## Calculated elastic constant C33, minimum optical phonon frequency and elastic constant C44 of crystals of space group P-4

Here I report calculated elastic constant C33, minimum optical phonon frequency and elastic constant C44 for 8 crystals of space group P-4. All values come from PET-MAD-S 1.6 calculations carried out in UPET.

| crystal | C33 (GPa) | min. optical phonon at Γ (cm⁻¹) | C44 (GPa) |
|---|---|---|---|
| Ta3VS10 | 30 | 53 | 24.37 |
| GaCuSeS | 96 | 54 | 43.10 |
| AlGa3In4N8 | 223 | 105 | 114.33 |
| Ta3VO10 | 139 | 56 | 44.66 |
| Si3SnSe8 | 40 | 47 | 24.09 |
| Pd8PI | 133 | 47 | 33.75 |
| TlCuSeS | 76 | 38 | 32.13 |
| Y4AlGa3N8 | 132 | 122 | 81.44 |

At the upper end of the minimum optical phonon frequency values lies Y4AlGa3N8 with 122 cm⁻¹. At the lower end lies TlCuSeS with 38 cm⁻¹. In general, the elastic constant C44 is higher where the minimum optical phonon frequency is higher, although the trend is not strict. An exception is found for Ta3VS10 and Pd8PI: the minimum optical phonon frequency of Ta3VS10 is higher (53 cm⁻¹ against 47 cm⁻¹), yet its elastic constant C44 is lower (24.37 GPa against 33.75 GPa). The mean minimum optical phonon frequency is 94 cm⁻¹ for the 3 crystals that contain gallium and 48 cm⁻¹ for those that do not.